## Maximum shift of a host atom and maximum gap near the Fermi level across oxygen vacancies

For 8 oxygen vacancies, we calculated the maximum shift of a host atom and maximum gap near the Fermi level with PBE, using GPAW 26.7.0, and collect the results here.

| crystal | crystal structure | defect | max. shift of a host atom (Å) | max. gap near the Fermi level (eV) |
|---|---|---|---|---|
| Sr2ScNbO6 | I4/m | O vacancy (6-fold site), cell of 29 atoms | 0.05 | 2.504 |
| Y2SeO2 | P-3m1 | O vacancy, cell of 29 atoms | 0.08 | 1.165 |
| GeSnO4 | Cmmm | O vacancy (next to 1 Ge and 2 Sn), cell of 23 atoms | 0.18 | 1.299 |
| TiSiO4 | Cmmm | O vacancy (next to 1 Si and 2 Ti), cell of 23 atoms | 0.33 | 1.594 |
| GeO2 | P3_121 | O vacancy, cell of 26 atoms | 0.36 | 2.803 |
| Ta2O5 | Pbam | O vacancy (site 3 of 3), cell of 27 atoms | 0.47 | 2.108 |
| Rb3NbO8 | I-42m | O vacancy (5-fold site), cell of 23 atoms | 0.63 | 2.733 |
| SiO2 | I-4 | O vacancy (site 2 of 2), cell of 35 atoms | 0.92 | 5.294 |

As the maximum shift of a host atom rises, the maximum gap near the Fermi level mostly rises too, though not in every case. The O vacancy in GeSnO4 runs against this trend: its maximum shift of a host atom is larger than that of the O vacancy in Sr2ScNbO6 (0.18 Å against 0.05 Å), yet its maximum gap near the Fermi level, at 1.299 eV, is smaller than the 2.504 eV of the O vacancy in Sr2ScNbO6.